# Calculated change in volume per atom and distance to the site's neighbours of point defects in crystals that contain silicon

The 17 point defects in crystals that contain silicon in the table are listed with their change in volume per atom and distance to the site's neighbours. These were obtained from calculations with PBEsol in VASP.

```json
[
  {"crystal": "Si3C2", "crystal structure": "Cm", "defect": "16.7% B", "change in volume (%)": -7.8, "mean distance to neighbours (Å)": 1.598},
  {"crystal": "SiGe2", "crystal structure": "P3m1", "defect": "25% As, +4.5% biaxial strain in the (0001) plane", "change in volume (%)": -2.5, "mean distance to neighbours (Å)": 2.472},
  {"crystal": "Si3Ge", "crystal structure": "Pm", "defect": "P-doped, cell of 24 atoms", "change in volume (%)": -1.5, "mean distance to neighbours (Å)": 2.352},
  {"crystal": "Ti2Pt2SiGe", "crystal structure": "R3m", "defect": "B-doped, cell of 24 atoms", "change in volume (%)": -1.3, "mean distance to neighbours (Å)": 2.487},
  {"crystal": "Ni4Si3Ge", "crystal structure": "R3", "defect": "6.25% Fe", "change in volume (%)": -0.7, "mean distance to neighbours (Å)": 2.576},
  {"crystal": "MgSiAs2", "crystal structure": "I-42d", "defect": "S-doped, cell of 32 atoms", "change in volume (%)": -0.6, "mean distance to neighbours (Å)": 2.462},
  {"crystal": "Si3SnC4", "crystal structure": "R3m", "defect": "N-doped, −0.5% biaxial strain in the (111) plane, cell of 32 atoms", "change in volume (%)": -0.2, "mean distance to neighbours (Å)": 1.979},
  {"crystal": "YNbSi4", "crystal structure": "Amm2", "defect": "Ta-doped, cell of 30 atoms", "change in volume (%)": 0.0, "mean distance to neighbours (Å)": 2.712},
  {"crystal": "FeCo2Si", "crystal structure": "Heusler", "defect": "Mn-doped, cell of 32 atoms", "change in volume (%)": 0.2, "mean distance to neighbours (Å)": 2.424},
  {"crystal": "Si3N4", "crystal structure": "P6_3/m", "defect": "3.12% O", "change in volume (%)": 0.4, "mean distance to neighbours (Å)": 1.804},
  {"crystal": "MnCo2Si", "crystal structure": "Heusler", "defect": "Ge-doped, cell of 32 atoms", "change in volume (%)": 0.6, "mean distance to neighbours (Å)": 2.441},
  {"crystal": "Si3Ge3N8", "crystal structure": "Cc", "defect": "Ga-doped, cell of 28 atoms", "change in volume (%)": 0.8, "mean distance to neighbours (Å)": 1.891},
  {"crystal": "SiGe3O8", "crystal structure": "R-3", "defect": "Ga-doped, cell of 24 atoms", "change in volume (%)": 1.0, "mean distance to neighbours (Å)": 1.997},
  {"crystal": "HfSiO4", "crystal structure": "I4_1/amd", "defect": "25% Al", "change in volume (%)": 1.8, "mean distance to neighbours (Å)": 1.741},
  {"crystal": "TaSi4C5", "crystal structure": "P3m1", "defect": "Sb-doped, cell of 40 atoms", "change in volume (%)": 2.1, "mean distance to neighbours (Å)": 2.083},
  {"crystal": "Ni7Si4", "crystal structure": "P-6m2", "defect": "25% Ga", "change in volume (%)": 2.3, "mean distance to neighbours (Å)": 2.473},
  {"crystal": "WMoSi3Ge", "crystal structure": "P4mm", "defect": "16.7% In, +0.75% biaxial strain in the (001) plane", "change in volume (%)": 3.6, "mean distance to neighbours (Å)": 2.729}
]
```

In this table, the change in volume per atom and the distance to the site's neighbours show no clear relation. For the 3 crystals that contain carbon, the distance to the site's neighbours averages 1.887 Å, compared with 2.326 Å for all others. The largest distance to the site's neighbours belongs to WMoSi3Ge with 16.7% In (2.729 Å), the smallest distance to the site's neighbours to Si3C2 with 16.7% B (1.598 Å).